**Calculated gap between filled and empty levels and defect formation energy of point defects in crystals that contain aluminium**

Listed below are the gap between filled and empty levels and defect formation energy of 8 point defects in crystals that contain aluminium, as calculated using PBE and the GPAW 26.7.0 code.

\begin{tabular}{lrrrr}
\hline
crystal & crystal structure & defect & gap between filled and empty levels (eV) & defect formation energy (eV) \\
\hline
AlIn4As5 & R3m & As vacancy (site 3 of 5), cell of 29 atoms & 0.000 & 2.254 \\
AlGa3Sb2As2 & R3m & As-on-Ga antisite (next to 3 As and 1 Sb), cell of 32 atoms & 0.000 & 1.449 \\
Al2Ru & I4/mmm & Ru-on-Al antisite, cell of 27 atoms & 0.000 & 3.685 \\
Al3SbAs2 & P3m1 & As vacancy (site 1 of 4), cell of 35 atoms & 0.000 & 3.987 \\
Al2In3Sb2As3 & R3m & In interstitial, cell of 31 atoms & 0.000 & 2.036 \\
Al4Sb2AsP & R3m & Al vacancy (next to 1 As and 3 Sb), cell of 31 atoms & 0.000 & 2.170 \\
AlGa3Sb4 & Pm & Ga-on-Al antisite (site 2 of 2), cell of 32 atoms & 0.022 & 0.014 \\
Al4Ga3As7 & R3m & Al-on-Ga antisite (site 1 of 3), cell of 42 atoms & 0.906 & -0.275 \\
\hline
\end{tabular}

Crystals with a larger gap between filled and empty levels tend to have a lower defect formation energy. Of all entries, the As vacancy in Al3SbAs2 shows the highest defect formation energy, 3.987 eV, and the Al-on-Ga antisite in Al4Ga3As7 the lowest, -0.275 eV. Defect energies are reported for neutral defects, with the pure elements as the reservoirs for the exchanged atoms.